A table of effective electron masses for crystals that contain oxygen

The table lists the effective electron masses of 11 crystals that contain oxygen, which I calculated with PBEsol in GPAW 26.7.0. I used structures that had been relaxed beforehand with PBE. The mean atomic mass is taken from the formula and is not an output of the calculations.

```
crystal      structure  electron mass (mₑ)  mean atomic mass (u)
SiGe2SnO8         Pmmm                0.22                    35
SiO2            C222_1                0.55                    20
Na2TaNbO6           R3                0.71                    42
KBiO3              R-3                0.48                    59
LuY2ScO6            R3                0.59                    49
HfTiPb2O6         P4mm                0.82                    74
SnSiO4          P6_3mc                0.47                    35
BaNb2Bi2O11       R-3m                0.34                    57
KLi6BiO6          R-3m                0.49                    28
ZrGeO4           P-4m2                0.24                    38
ZrTiO4          P4/nbm                3.05                    34
```

In this table I see no clear relation between the mean atomic mass and the effective electron mass. Of all entries, ZrTiO4 shows the largest effective electron mass, at 3.05 mₑ, while the smallest effective electron mass belongs to SiGe2SnO8, at 0.22 mₑ.

Calculations of this kind leave open whether all of these crystals can be made. Some have only been proposed on paper.